Crystals that contain tin: density and volume per atom

For this exercise, 15 crystals that contain tin were calculated with PET-MAD-S 1.6+D3(BJ) in UPET, and the table gives their density and volume per atom. Unlike the other columns, the mean atomic mass comes straight from the formula and not from the calculations.

```json
[
  {"crystal": "Si2GeSnO8", "structure": "Cmmm", "density (g/cm³)": 5.687, "volume per atom (Å³)": 9.1, "mean atomic mass (u)": 31.29},
  {"crystal": "GeSnO4", "structure": "Pnc2", "density (g/cm³)": 6.779, "volume per atom (Å³)": 10.4, "mean atomic mass (u)": 42.56},
  {"crystal": "ZnCdSn2O6", "structure": "R3", "density (g/cm³)": 7.062, "volume per atom (Å³)": 12.0, "mean atomic mass (u)": 51.12},
  {"crystal": "Sr2TiSnO6", "structure": "Fm-3m", "density (g/cm³)": 5.789, "volume per atom (Å³)": 12.6, "mean atomic mass (u)": 43.78},
  {"crystal": "SnC", "structure": "P3m1", "density (g/cm³)": 6.817, "volume per atom (Å³)": 15.9, "mean atomic mass (u)": 65.36},
  {"crystal": "SnO", "structure": "Pmn2_1", "density (g/cm³)": 5.796, "volume per atom (Å³)": 19.3, "mean atomic mass (u)": 67.35},
  {"crystal": "HfPdSn", "structure": "half-Heusler", "density (g/cm³)": 10.785, "volume per atom (Å³)": 20.7, "mean atomic mass (u)": 134.54},
  {"crystal": "GeSn2Se3S3", "structure": "P31m", "density (g/cm³)": 5.059, "volume per atom (Å³)": 23.5, "mean atomic mass (u)": 71.46},
  {"crystal": "SiGe2Sn", "structure": "P3m1", "density (g/cm³)": 4.880, "volume per atom (Å³)": 24.8, "mean atomic mass (u)": 73.01},
  {"crystal": "GeSn3Se8", "structure": "P2/m", "density (g/cm³)": 5.809, "volume per atom (Å³)": 25.3, "mean atomic mass (u)": 88.38},
  {"crystal": "Ge3Sn", "structure": "P-6m2", "density (g/cm³)": 5.430, "volume per atom (Å³)": 25.7, "mean atomic mass (u)": 84.15},
  {"crystal": "Ge2Sn", "structure": "P-6m2", "density (g/cm³)": 5.460, "volume per atom (Å³)": 26.8, "mean atomic mass (u)": 87.99},
  {"crystal": "GeSnTe2S2", "structure": "C2", "density (g/cm³)": 4.644, "volume per atom (Å³)": 30.4, "mean atomic mass (u)": 85.11},
  {"crystal": "SnSe2", "structure": "Ibam", "density (g/cm³)": 4.721, "volume per atom (Å³)": 32.4, "mean atomic mass (u)": 92.22},
  {"crystal": "Cs2SnBr6", "structure": "Fm-3m", "density (g/cm³)": 4.558, "volume per atom (Å³)": 35.0, "mean atomic mass (u)": 95.99}
]
```

If we order the crystals by density, the volume per atom mostly falls along the list. Not every pair follows this. Although HfPdSn has a higher density than Si2GeSnO8 (10.785 g/cm³ against 5.687 g/cm³), its volume per atom is larger (20.7 Å³ against 9.1 Å³). For HfPdSn, the larger volume per atom would by itself lower the density. Its atoms, however, are heavier on average than those of Si2GeSnO8 (134.54 u against 31.29 u), and this is why HfPdSn ends up the denser of the two.